For 8 crystals that contain zinc we calculated the elastic constant C12, elastic constant C44 and density with PET-OMat-S, using UPET, and the results are collected in the following table.

```
crystal	C12 (GPa)	C44 (GPa)	density (g/cm³)
Zn2CoAu (P4/mmm)	124	68.05	11.48
ZnFe3C (Pm-3m)	77	60.23	7.64
ZnCo (P6/mmm)	101	34.93	7.11
ZnAu2GeTe4 (I-4)	38	24.02	6.99
TbYZn4 (P6/mmm)	50	26.12	6.88
ZnBeTeSe (P3m1)	37	25.74	5.03
Y3ZnTlAs4 (P-43m)	29	3.69	4.68
MgZnO2 (I-42d)	104	69.43	4.10
```

The elastic constant C12 and the elastic constant C44 mostly rise together here. Not every pair fits. Zn2CoAu has an elastic constant C12 of 124 GPa and MgZnO2 one of 104 GPa, so the elastic constant C12 of Zn2CoAu is higher, but the elastic constant C44 of Zn2CoAu is lower: 68.05 GPa, compared with 69.43 GPa for MgZnO2. The elastic constant C12 spans from 29 GPa for Y3ZnTlAs4 to 124 GPa for Zn2CoAu.